Elastic constant C11 and volume per atom in a set of crystals that contain germanium

Here we have 16 crystals that contain germanium, and for each of them the elastic constant C11 and volume per atom as calculated with PET-MAD-S 1.6. The calculations were run in UPET 0.3.1.

```
crystal       structure  C11 (GPa)  volume per atom (Å³)
Si2GeSnC2         I-4m2     224.54                  15.3
Ag2HgGe           F-43m      56.09                  19.3
ZnGeSe2            R-3m     117.09                  20.5
TiSiGe2           P-4m2      83.59                  23.2
Si6GeC3             R3m     206.77                  13.9
Si7Ge2Sn            R3m     141.91                  22.0
Ge3SnPb4            R3m      67.73                  33.7
Al4GeC2             R3m     191.65                  14.0
ZnGeAsP             R3m     134.87                  21.5
NbGe2            P6_222     265.99                  16.1
GeSnS2           P4/mmm      94.60                  22.4
GeS           rock salt     156.46                  19.9
IrRuGe         P6_3/mmc     202.79                  14.1
CdGePbSe4           I-4      35.99                  32.0
CaGa2GeTe        P6_3mc      92.09                  26.2
In2Ge      antifluorite      40.22                  26.5
```

The highest elastic constant C11 in the table belongs to NbGe2, at 265.99 GPa, and the lowest to CdGePbSe4, at 35.99 GPa. On the whole, crystals with a higher elastic constant C11 have a smaller volume per atom, though there are exceptions. Si7Ge2Sn does not fit this tendency: its elastic constant C11 is higher than that of Ag2HgGe (141.91 GPa against 56.09 GPa), yet its volume per atom is larger (22.0 Å³ against 19.3 Å³). A second exception concerns NbGe2 and Al4GeC2. NbGe2 has the higher elastic constant C11, 265.99 GPa against 191.65 GPa, yet its volume per atom is larger than that of Al4GeC2, 16.1 Å³ against 14.0 Å³. The 3 crystals that contain carbon have a mean elastic constant C11 of 207.65 GPa, the others one of 114.57 GPa.